**Table of crystals that contain indium with minimum direct gap, effective electron mass and effective hole mass**

We calculate minimum direct gap, effective electron mass and effective hole mass for 8 crystals that contain indium with PBE, running FLEUR MaX-R8.1, and list the results below. We take structures that were relaxed beforehand with PBEsol, not with the method of these calculations.

```
crystal,structure,minimum direct gap (eV),electron mass (mₑ),hole mass (mₑ)
In2CdTe4,I-4,0.90,0.095,0.2
NaSrIn3P4,P-43m,0.41,0.061,0.2
YSc2InN4,I-4m2,0.76,0.298,0.4
ScInN2,I4_1/amd,1.79,0.210,0.6
Y2ScInN4,Cm,1.36,0.374,0.6
CsInO2,P6_3/mmc,2.21,0.296,0.9
Al2GaInO6,P-3m1,2.86,0.285,1.5
LuGa2InO6,P-3m1,1.88,0.276,2.6
```

We see a general tendency for a larger minimum direct gap to go with a larger effective hole mass. In2CdTe4 and YSc2InN4 do not fit the tendency. With the larger minimum direct gap (0.90 eV against 0.76 eV), In2CdTe4 still has the smaller effective hole mass (0.2 mₑ against 0.4 mₑ).

For the 3 entries that contain oxygen, the mean minimum direct gap comes to 2.32 eV. The other entries give 1.04 eV. For the minimum direct gap, Al2GaInO6 leads the table with 2.86 eV, and NaSrIn3P4 comes last with 0.41 eV.